### Comparing crystals that contain zinc by volume per atom and basal-plane lattice thermal conductivity at 300 K

The following table holds results for 13 crystals that contain zinc, namely their volume per atom and basal-plane lattice thermal conductivity at 300 K. These were computed with PET-OMat-S in UPET. The mean atomic mass is taken from the formula of each crystal and does not come from the calculations.

\begin{tabular}{lrrr}
\hline
crystal & volume per atom (Å³) & mean atomic mass (u) & basal-plane lattice thermal conductivity at 300 K (W/(m K)) \\
\hline
Cu2ZnSnSe4 (I-4) & 23.88 & 78.38 & 5.4 \\
ZnF2 (rutile) & 12.23 & 34.46 & 5.7 \\
ZnCd3S4 (P3m1) & 24.65 & 66.36 & 7.7 \\
Cu2ZnSnS4 (I-4) & 20.34 & 54.93 & 7.8 \\
Zn2BeSeS2 (P3m1) & 19.36 & 47.14 & 8.3 \\
Cu2ZnSnS4 (P-42m) & 20.33 & 54.93 & 8.3 \\
MgZn2SeS2 (I-4m2) & 22.29 & 49.69 & 12.4 \\
ZnTe (wurtzite) & 29.57 & 96.49 & 12.5 \\
MgZn2SeS2 (P3m1) & 22.31 & 49.69 & 13.5 \\
Zn2CdS3 (I-4m2) & 22.05 & 56.56 & 13.7 \\
Zn2SeS (I-42d) & 21.85 & 60.45 & 14.5 \\
Mg2ZnCdO4 (P3m1) & 13.39 & 36.30 & 25.5 \\
ZnO (wurtzite) & 12.41 & 40.69 & 43.8 \\
\hline
\end{tabular}

There is no clear connection here between the basal-plane lattice thermal conductivity at 300 K and the mean atomic mass. A similar basal-plane lattice thermal conductivity at 300 K does not mean a similar mean atomic mass here. The basal-plane lattice thermal conductivity at 300 K is 12.4 W/(m K) for MgZn2SeS2 (I-4m2) and 12.5 W/(m K) for ZnTe, while the mean atomic mass is 49.69 u and 96.49 u. The basal-plane lattice thermal conductivity at 300 K ranges from 5.4 W/(m K) for Cu2ZnSnSe4 to 43.8 W/(m K) for ZnO.